Band gap, electron affinity and ionisation energy for films with (100) faces

Below are band gap, electron affinity and ionisation energy of 13 films with (100) faces. All values were calculated with HSE06@PBE in GPAW. Atomic positions and cells were first relaxed with PBEsol.

| crystal | crystal structure | film | band gap (eV) | electron affinity (eV) | ionisation energy (eV) |
|---|---|---|---|---|---|
| AlInAg2Se4(100) | I-4 | 12.0 Å | 1.3 | 5.11 | 6.40 |
| Ga3AsP2(100) | Cmc2_1 | 5.8 Å | 1.6 | 4.29 | 5.93 |
| Ga2InAs2P(100) | Imm2 | 6.1 Å | 0.9 | 4.52 | 5.38 |
| Ga2SeS(100) | Pmn2_1 | 3.7 Å | 1.8 | 4.44 | 6.24 |
| SrZnNF(100) | P4/nmm | 3.7 Å | 2.0 | 1.96 | 3.95 |
| In2PBr(100) | Pmn2_1 | 8.3 Å | 1.0 | 4.22 | 5.22 |
| SiO2(100) | P4_32_12 | 7.5 Å | 7.6 | 1.79 | 9.40 |
| Cd2HgSe2S(100) | Imm2 | 8.5 Å | 1.9 | 4.32 | 6.21 |
| BaIF(100) | P4/nmm | 11.5 Å | 4.5 | 1.25 | 5.77 |
| BaTa2O6(100) | Pbam | 6.1 Å | 4.8 | 2.09 | 6.86 |
| BaSrO4(100) | Pmn2_1 | 5.1 Å | 3.9 | 0.84 | 4.71 |
| NbAlO4(100) | C2/m | 5.8 Å | 5.8 | 3.02 | 8.82 |
| AlGaInSb3(100) | Imm2 | 11.1 Å | 1.0 | 3.81 | 4.84 |

Of all crystals here, AlInAg2Se4(100) has the largest electron affinity and BaSrO4(100) the smallest. Crystals with a larger electron affinity mostly have a smaller band gap. The trend fails for Ga2SeS(100) against AlGaInSb3(100). Electron affinity: 4.44 eV and 3.81 eV. Band gap: 1.8 eV and 1.0 eV. So Ga2SeS(100) has the larger electron affinity, yet its band gap is larger. The 3 crystals that contain barium have a mean electron affinity of 1.39 eV, the others one of 3.75 eV.